Overview of the calculated shear modulus, transverse speed of sound, elastic constant C12 and lattice parameter a of crystals with the rock-salt structure that contain nitrogen

The shear modulus, transverse speed of sound, elastic constant C12 and lattice parameter a reported here for 8 crystals with the rock-salt structure that contain nitrogen are calculated values. They were obtained with VASP, using PBE.

| crystal | shear modulus (GPa) | transverse speed of sound (km/s) | C12 (GPa) | a (Å) |
|---|---|---|---|---|
| AlN | 215.2 | 7.3 | 166.6 | 4.0692 |
| GaN | 139.4 | 4.4 | 155.1 | 4.2733 |
| ScN | 155.8 | 6.1 | 105.0 | 4.5181 |
| LuN | 145.5 | 3.5 | 84.4 | 4.7524 |
| YN | 120.9 | 4.6 | 81.6 | 4.9042 |
| TbN | 111.8 | 3.4 | 67.8 | 4.9086 |
| PrN | 69.5 | 3.0 | 69.5 | 5.0701 |
| LaN | 67.5 | 3.2 | 81.6 | 5.3069 |

The highest elastic constant C12 in the table is found for AlN, at 166.6 GPa, and the lowest for TbN, at 67.8 GPa. The lattice parameters a and elastic constants C12 in the table are broadly anticorrelated: crystals with a larger lattice parameter a mostly show a lower elastic constant C12. One deviation from the trend is found when LaN is compared with TbN: with a larger lattice parameter a (5.3069 Å against 4.9086 Å), LaN nevertheless has an elastic constant C12 that is higher (81.6 GPa against 67.8 GPa).